**Maximum shift of a host atom and gap between filled and empty levels in a set of point defects in crystals that contain zinc**

For 18 point defects in crystals that contain zinc, the maximum shift of a host atom and gap between filled and empty levels were calculated with r2SCAN+D4 using the unnamed plane-wave code, and the results are given below.

```
crystal,crystal structure,defect,max. shift of a host atom (Å),gap between filled and empty levels (eV)
MgZn3Cd2O6,Cm,"Cd vacancy (site 1 of 2), cell of 35 atoms",0.156,0.0
ZnO,zinc blende,"O vacancy, cell of 31 atoms",0.215,2.2
Zn2Cd2SeS3,P3m1,"Cd-on-Zn antisite (site 3 of 4), cell of 48 atoms",0.166,1.4
MgZnO2,R-3m,"O vacancy (next to 6 Mg), cell of 31 atoms",0.016,0.8
Zn3HgS4,P-4m2,"Zn vacancy (site 1 of 2), +1.2% biaxial strain in the (001) plane, cell of 31 atoms",0.121,0.0
Ca3Zn2Cu2P4,P-3m1,"P vacancy (3-fold site), cell of 32 atoms",0.045,0.0
Zn2CdTe3,P3m1,"Cd-on-Zn antisite (site 1 of 2), cell of 24 atoms",0.186,1.4
MgZnSiO4,Imma,"O vacancy (next to 1 Mg, 1 Si and 2 Zn), cell of 27 atoms",0.271,1.8
Mg3ZnO4,Cmmm,"Zn-on-Mg antisite (site 2 of 2), cell of 32 atoms",0.024,4.0
KZn2BBr2O3,R32,"B vacancy, cell of 35 atoms",0.107,0.3
MgZnCdO3,P3m1,"Li interstitial, cell of 25 atoms",0.353,0.0
InGaZnO4,Imma,"O vacancy (next to 2 Ga, 1 In and 1 Zn), cell of 27 atoms",0.729,1.9
Zn3CdTe2SeS,Cm,"Se-on-Te antisite, cell of 32 atoms",0.146,1.2
MgZnCdTe3,P3m1,"Cd interstitial, cell of 25 atoms",0.131,0.2
MgZn4Te2Se3,Cm,"Zn-on-Te antisite (next to 4 Zn), cell of 30 atoms",0.804,0.8
Zn4Cd2Te3S3,Cm,"Te vacancy (site 1 of 3), cell of 35 atoms",1.198,1.5
Mg3Zn2O5,R-3m,"Mg-on-Zn antisite, cell of 40 atoms",0.024,3.4
ZnCd5Se3S3,P3m1,"Li interstitial, cell of 49 atoms",0.141,0.0
```

In this table, the maximum shift of a host atom and the gap between filled and empty levels show no clear relation.